The table below lists the formation energy, maximum atomic spin moment and density of states near the Fermi level of 8 crystals of four elements, as calculated with PBEsol in VASP.

<table>
<tr><th>crystal</th><th>formation energy (eV/atom)</th><th>max. spin moment of an atom (μB)</th><th>DOS within 0.2 eV of the Fermi level (states/eV per atom)</th></tr>
<tr><td>TiFePb2O6 (P4/mmm)</td><td>-1.8031</td><td>2.679</td><td>0.18</td></tr>
<tr><td>CaFeSO (P6_3mc)</td><td>-1.6333</td><td>3.296</td><td>0.62</td></tr>
<tr><td>ZrNbVN3 (Imm2)</td><td>-1.4076</td><td>0.863</td><td>0.53</td></tr>
<tr><td>YTiAl2O6 (P4/mmm)</td><td>-2.8462</td><td>0.975</td><td>0.28</td></tr>
<tr><td>FeCu2MoSb2 (P4mm)</td><td>0.3514</td><td>2.141</td><td>1.09</td></tr>
<tr><td>KLiCrCl6 (F-43m)</td><td>-1.2961</td><td>2.052</td><td>0.61</td></tr>
<tr><td>Cr4Sn2CN (P-3m1)</td><td>-0.1437</td><td>0.836</td><td>0.88</td></tr>
<tr><td>Na2OsBr3Cl3 (Fmm2)</td><td>-0.9323</td><td>1.399</td><td>0.51</td></tr>
</table>

The maximum atomic spin moment ranges from 0.836 μB for Cr4Sn2CN to 3.296 μB for CaFeSO. The table offers no clear connection between the maximum atomic spin moment of a crystal and its formation energy. The mean maximum atomic spin moment is 2.705 μB among the 3 crystals that contain iron and 1.225 μB among those that do not.